### Formation energies for a set of crystals of four elements

We calculate the formation energies of 9 crystals of four elements. We use PBEsol and run the calculations in GPAW. The table below shows the results. Mean atomic mass is a property of the formula. It is not an output of the calculations. These results say nothing about whether each crystal can be made. Some of the crystals exist only on paper.

| crystal | structure | formation energy (eV/atom) | mean atomic mass (u) |
|---|---|---|---|
| In3BiAsP | Imm2 | -0.0781 | 110 |
| CdHg4Te4S | Cm | -0.2088 | 146 |
| CoNi3SiGe3 | Pm | -0.4253 | 60 |
| La2Al2GaAs | Imm2 | -0.7401 | 79 |
| Sr2CdMoS6 | I4/m | -1.0071 | 58 |
| BaZrPI | R3m | -1.1779 | 97 |
| ZnCdGeO4 | Pmc2_1 | -1.4515 | 45 |
| YTlSn2O6 | I-42m | -1.9088 | 63 |
| Ba3Zr2NbO9 | P4/mmm | -3.2262 | 55 |

The formation energy of In3BiAsP is -0.0781 eV/atom. This is the highest value here. The lowest value belongs to Ba3Zr2NbO9, at -3.2262 eV/atom. The table shows a trend. The formation energy is usually higher in crystals whose mean atomic mass is higher. CoNi3SiGe3 has a mean atomic mass of 60 u and a formation energy of -0.4253 eV/atom. BaZrPI has a higher mean atomic mass, 97 u. Its formation energy, -1.1779 eV/atom, is nonetheless lower. This pair goes against the trend. The mean formation energy is -2.1955 eV/atom for the 3 crystals that contain oxygen and -0.6062 eV/atom for all others.